Calculated band gaps for crystals that contain scandium

For 10 crystals that contain scandium, the band gaps given here were computed at the PBEsol level using GPAW. Structural relaxation was carried out beforehand with r2SCAN, and the resulting structures were used without further change. The mean atomic mass is not a calculated result but follows directly from the chemical formula.

| crystal | structure | mean atomic mass (u) | band gap (eV) |
|---|---|---|---|
| Sc2BeP2S | P-6m2 | 32.2 | 0.3 |
| Sc3In2As3N8 | Pm | 43.8 | 0.5 |
| Sc5InN6 | Cm | 35.3 | 1.1 |
| ScAgS2 | P3m1 | 54.2 | 1.4 |
| ScZn2Al3O8 | Cm | 27.5 | 2.8 |
| ScAl3N4 | Cm | 22.7 | 3.4 |
| CsScHf2O6 | Amm2 | 63.1 | 3.4 |
| Sc2O3 | Pbcn | 27.6 | 3.5 |
| ScTaSiGeO8 | I-4m2 | 37.9 | 3.6 |
| LaScSi2O7 | C2 | 32.0 | 4.6 |

The largest band gap in the table belongs to LaScSi2O7 (4.6 eV), and the smallest to Sc2BeP2S (0.3 eV). The band gap and the mean atomic mass appear to be unrelated for the crystals considered here. Of the crystals in the table, 5 contain oxygen. Their mean band gap is 3.6 eV, while that of the rest is 1.3 eV.